With r2SCAN in the unnamed plane-wave code, the density and mean nearest-neighbour distance were calculated for 15 crystals of space group Cmcm. The results are listed in the table. Unlike the other columns, the mean atomic mass is taken from the formula. No calculation is needed for it.

```
crystal    density (g/cm³)  mean nearest-neighbour distance (Å)  mean atomic mass (u)
LiVFeO4               3.92                               1.7877                  25.4
MgZr2O5               4.42                               2.0265                  35.8
SrBeO2                4.79                               1.8954                  32.2
NiMoO4                4.84                               1.8073                  36.4
VBiSe4                5.09                               2.3425                  96.0
Te6Br2O11             5.59                               2.0357                  58.0
Cu3Se2S               5.70                               2.3031                  63.4
TlGeI3                5.86                               3.1054                 131.5
TiV2C                 5.86                               2.2166                  40.4
YGe3                  6.16                               2.6044                  76.7
NiC                   7.20                               1.6838                  35.4
La2PbO4               7.26                               2.3936                  78.4
SnPbO3                8.81                               2.1599                  74.8
Nb3Mo                 8.99                               2.7791                  93.7
Re3B                 19.19                               2.2238                 142.4
```

At the top of the range in density stands Re3B, with 19.19 g/cm³. At the bottom stands LiVFeO4, with 3.92 g/cm³. On the whole, the density is higher in crystals whose mean atomic mass is higher. The trend is not without exceptions. One exception is VBiSe4 compared with NiC: VBiSe4 has the higher mean atomic mass of the two (96.0 u against 35.4 u), yet its density is lower (5.09 g/cm³ against 7.20 g/cm³). Heavier atoms are found in VBiSe4 than in NiC. Even so, VBiSe4 is less dense. Density is the mean atomic mass divided by the volume per atom, and the volume per atom of VBiSe4 is 31.3 Å³, against 8.1 Å³ for NiC. The larger volume is the reason.